## Crystals of space group I-4m2 compared by formation energy, shear modulus, density and elastic constant C11

For 8 crystals of space group I-4m2, the following table gives the formation energy, shear modulus, density and elastic constant C11. All values were calculated with SevenNet-0, using SevenNet 0.13.0.

| crystal | formation energy (eV/atom) | shear modulus (GPa) | density (g/cm³) | C11 (GPa) |
|---|---|---|---|---|
| Ge5SnPb4 | 0.2317 | 9 | 6.578 | 53.79 |
| Hg3Se2S | -0.1794 | 10 | 7.415 | 61.29 |
| Cd3Se2S | -0.6315 | 14 | 5.088 | 69.54 |
| LaMnCoSi2 | -0.6554 | 39 | 6.131 | 175.66 |
| ErMnCoSi2 | -0.7411 | 52 | 7.463 | 186.97 |
| Zn3Se2S | -0.7448 | 25 | 4.759 | 102.09 |
| ZrCoRuSi2 | -0.8017 | 49 | 6.952 | 221.57 |
| LaTaSi2O8 | -2.8685 | 60 | 5.787 | 319.91 |

By and large, shear modulus and elastic constant C11 rise together in this table, with a higher shear modulus usually meaning a higher elastic constant C11. The tendency has exceptions. One is ErMnCoSi2, which has a higher shear modulus than ZrCoRuSi2 (52 GPa against 49 GPa) but an elastic constant C11 of 186.97 GPa, lower than the 221.57 GPa of ZrCoRuSi2. The highest elastic constant C11 in the table belongs to LaTaSi2O8, at 319.91 GPa, and the lowest to Ge5SnPb4, at 53.79 GPa.